Crystals of space group P6_222: Young's modulus and elastic constant C44

We run MACE-MPA-0 calculations in MACE on 13 crystals of space group P6_222 and collect their Young's modulus and elastic constant C44 in the table below.

| crystal | Young's modulus (GPa) | C44 (GPa) |
|---|---|---|
| MoSi2 | 427 | 173.09 |
| CrSi2 | 340 | 144.71 |
| VSi2 | 366 | 131.85 |
| NbSi2 | 338 | 128.77 |
| TiSi2 | 283 | 109.27 |
| MoSn2 | 128 | 48.39 |
| MoPb2 | 81 | 36.13 |
| CaSeO4 | 73 | 25.95 |
| VGa2 | 116 | 24.03 |
| LaAl2C | 40 | 18.37 |
| Mg2Co | 65 | 16.52 |
| Mg2Pd | 66 | 16.02 |
| CaTeO4 | 47 | 7.31 |

If we compare any two crystals, the one with the higher elastic constant C44 most often has the higher Young's modulus as well. Compare LaAl2C with Mg2Pd. With 18.37 GPa against 16.02 GPa, LaAl2C has the higher elastic constant C44, yet its Young's modulus of 40 GPa comes out lower than the 66 GPa we find for Mg2Pd. Among these crystals, 5 contain silicon. Their Young's modulus averages 351 GPa, compared with 77 GPa for the others.